Shear modulus and bulk modulus of crystals of space group P6_3/mmc that contain chlorine

This table records the shear modulus and bulk modulus obtained for 6 crystals of space group P6_3/mmc that contain chlorine. All values were calculated with PBEsol in VASP.

\begin{tabular}{lrr}
\hline
crystal & shear modulus (GPa) & bulk modulus (GPa) \\
\hline
RbNiCl3 & 7 & 20.3 \\
NaCl & 6 & 20.2 \\
K3Mo2ClO7 & 11 & 27.9 \\
CsCl & 3 & 11.3 \\
SrHCl & 26 & 38.4 \\
RbCl & 3 & 12.7 \\
\hline
\end{tabular}

SrHCl had the highest bulk modulus in the table (38.4 GPa), and CsCl had the lowest bulk modulus (11.3 GPa). A higher shear modulus generally went together with a higher bulk modulus.